# Results for crystals that contain niobium: volumes per atom

Calculations with r2SCAN in GPAW 26.7.0 gave the volumes per atom of the 9 crystals that contain niobium shown below. The mean atomic mass follows directly from each formula and is not a calculated quantity.

<table>
<tr><th>crystal</th><th>structure</th><th>volume per atom (Å³)</th><th>mean atomic mass (u)</th></tr>
<tr><td>NbAl3</td><td>Cu3Au type</td><td>15.701</td><td>43.46</td></tr>
<tr><td>Nb2PtW</td><td>Amm2</td><td>16.733</td><td>141.18</td></tr>
<tr><td>NbW</td><td>Cmme</td><td>16.855</td><td>138.37</td></tr>
<tr><td>Ti2NbSiC2</td><td>P-6m2</td><td>12.320</td><td>40.12</td></tr>
<tr><td>Sr2TiNbO6</td><td>P4/mmm</td><td>12.574</td><td>41.20</td></tr>
<tr><td>TaNbAs2</td><td>Imm2</td><td>17.492</td><td>105.92</td></tr>
<tr><td>Ti2NbWSi4</td><td>Pmm2</td><td>15.002</td><td>60.60</td></tr>
<tr><td>Nb5MoC3N3</td><td>P3m1</td><td>10.775</td><td>53.21</td></tr>
<tr><td>Ta3NbRu4</td><td>Pmmm</td><td>15.889</td><td>130.00</td></tr>
</table>

No crystal in the table exceeds the volume per atom of TaNbAs2, which is 17.492 Å³. None falls below that of Nb5MoC3N3, which is 10.775 Å³. The volume per atom and the mean atomic mass broadly increase together across the table. Sr2TiNbO6 and Nb5MoC3N3 depart from this. Sr2TiNbO6 has the larger volume per atom (12.574 Å³ against 10.775 Å³), yet its mean atomic mass is lower (41.20 u against 53.21 u). Likewise, the volume per atom of TaNbAs2 is larger than that of Nb2PtW (17.492 Å³ against 16.733 Å³), but its mean atomic mass, at 105.92 u, is lower than that of Nb2PtW (141.18 u). NbAl3 and Ta3NbRu4 are close in volume per atom, at 15.701 Å³ and 15.889 Å³, yet well apart in mean atomic mass, at 43.46 u and 130.00 u. Averaged over the 3 crystals that contain titanium, the volume per atom is 13.299 Å³. The remaining crystals average 15.574 Å³.